Below are 9 crystals that contain germanium. Their effective electron mass and transverse speed of sound come from calculations with r2SCAN in the unnamed plane-wave code.

```
crystal       structure  electron mass (mₑ)  transverse speed of sound (km/s)
Si9Ge2Sn           P31m                0.28                             4.292
Si9GeSn2           P31m                0.29                             4.041
Zn3Si2GeP6           C2                0.22                             3.951
Si6Ge5Sn           P31m                0.35                             3.791
ZnGe2O5            Cmcm                0.27                             3.565
BaSr2MgGe2O8      P-3m1                0.41                             3.432
ZrHfTiGeO8          I-4                2.33                             2.881
Sc4Au4Ge3Sn       P-43m                0.61                             2.334
Ge2SnO6              C2                0.40                             1.893
```

The effective electron mass is largest for ZrHfTiGeO8, at 2.33 mₑ. It is smallest for Zn3Si2GeP6, at 0.22 mₑ. In most cases, a higher transverse speed of sound goes with a smaller effective electron mass. There may be exceptions. The trend does not hold for Si9Ge2Sn and Zn3Si2GeP6. Si9Ge2Sn has a transverse speed of sound of 4.292 km/s and Zn3Si2GeP6 one of 3.951 km/s. Still, the effective electron mass of Si9Ge2Sn is larger: 0.28 mₑ against 0.22 mₑ. Si9GeSn2 and ZnGe2O5 do not follow the trend either. The effective electron mass of Si9GeSn2 (0.29 mₑ) is larger than the effective electron mass of ZnGe2O5 (0.27 mₑ). This is even though the transverse speed of sound of Si9GeSn2 (4.041 km/s) is higher than that of ZnGe2O5 (3.565 km/s).